Listed are 6 crystals of space group I-4 with their elastic constant C13, minimum optical phonon frequency, bulk modulus and elastic constant C11, as calculated with rigid-ion Morse in LAMMPS.

| crystal | C13 (GPa) | min. optical phonon at Γ (cm⁻¹) | bulk modulus (GPa) | C11 (GPa) |
|---|---|---|---|---|
| Zr2TiSiO8 | 130.43 | 139.98 | 247.3 | 451.68 |
| MgZn4O5 | 135.46 | 163.53 | 145.0 | 182.77 |
| Zn4SiGeO8 | 132.61 | 108.67 | 137.0 | 158.14 |
| Zn4SiSnO8 | 115.07 | 95.32 | 121.0 | 139.35 |
| Mg4SiGeO8 | 113.14 | 115.85 | 112.9 | 127.29 |
| Mg4SiSnO8 | 103.44 | 102.12 | 98.7 | 109.80 |

A higher minimum optical phonon frequency generally goes with a higher bulk modulus in this set. Against this tendency, MgZn4O5 has a higher minimum optical phonon frequency than Zr2TiSiO8 (163.53 cm⁻¹ against 139.98 cm⁻¹) and still a lower bulk modulus (145.0 GPa against 247.3 GPa). The minimum optical phonon frequency ranges from 95.32 cm⁻¹ for Zn4SiSnO8 to 163.53 cm⁻¹ for MgZn4O5.